# Longitudinal speed of sound, shear modulus and volume per atom across crystals of space group P-4m2 that contain arsenic

For 9 crystals of space group P-4m2 that contain arsenic, we calculated the longitudinal speed of sound, shear modulus and volume per atom with PBE in GPAW 26.7.0, and the results are gathered in the table below.

```
crystal,longitudinal speed of sound (km/s),shear modulus (GPa),volume per atom (Å³)
B2SbAs,6.6,100.6,16.04
AlBAs2,6.4,61.2,18.54
Li2ZnCdAs2,4.4,34.0,19.40
Al4AsP3,7.2,44.9,21.56
Al2AsP,6.7,43.1,22.21
ZnGeAs2,4.5,33.5,23.47
GaAlAs2,5.2,39.8,23.78
AlInAs2,4.7,31.9,26.27
AlGaIn2As4,4.4,31.0,26.43
```

Although B2SbAs and Al2AsP share nearly the same longitudinal speed of sound, 6.6 km/s and 6.7 km/s, they differ clearly in shear modulus, which is 100.6 GPa for B2SbAs and 43.1 GPa for Al2AsP. Crystals with a higher longitudinal speed of sound mostly have a higher shear modulus as well, although this is a tendency rather than a strict rule. Compare Al4AsP3 with B2SbAs. Although the longitudinal speed of sound of Al4AsP3 (7.2 km/s) is higher than that of B2SbAs (6.6 km/s), the shear modulus of Al4AsP3 (44.9 GPa) is lower than that of B2SbAs (100.6 GPa).